## Computed distance to the site's neighbours and change in volume per atom of point defects in crystals that contain niobium

For 15 point defects in crystals that contain niobium, the distance to the site's neighbours and change in volume per atom given here were computed with PET-OMAD-S, using UPET.

```
crystal     crystal structure                                             defect  mean distance to neighbours (Å)  change in volume (%)
NbN                   WC type  25% Sn, +0.75% biaxial strain in the (0001) plane                           2.3303                   3.9
Zr2NbC2N                P-3m1                          W-doped, cell of 24 atoms                           2.2317                  -0.8
NbC                 rock salt                                             3.7% N                           2.2934                  -0.1
NbMoN2                  P-6m2                         Ta-doped, cell of 32 atoms                           2.1926                   0.0
TiNbAlC                 P-3m1                                           12.5% Zr                           2.2307                   1.1
Zr2Hf2NbN5                R3m                                           16.7% Ti                           2.2136                  -1.3
TiNbN2                   Pmm2                         Ta-doped, cell of 32 atoms                           2.1748                   0.0
TiNbCN                 P4/mmm                         Pb-doped, cell of 32 atoms                           2.2655                   2.6
TaNb2CN2                 Immm                                             25% Hf                           2.2086                   1.3
TaNbC                    P3m1                                            11.1% V                           2.0875                  -1.2
Nb                        bcc                                           12.5% Mn                           2.7837                  -5.3
Hf2Nb2PC2N             I4/mmm                          O-doped, cell of 32 atoms                           2.4154                   0.5
Ta3NbC4                  Cmmm                         Mo-doped, cell of 32 atoms                           2.2207                  -0.4
HfTa2NbN4               P-6m2                         Zr-doped, cell of 32 atoms                           2.2638                   0.2
TaNb4N5                  Amm2                                           12.5% Zr                           2.2597                   1.2
```

The distance to the site's neighbours and the change in volume per atom show no clear relation in this table. The distance to the site's neighbours ranges from 2.0875 Å for TaNbC with 11.1% V to 2.7837 Å for Nb with 12.5% Mn.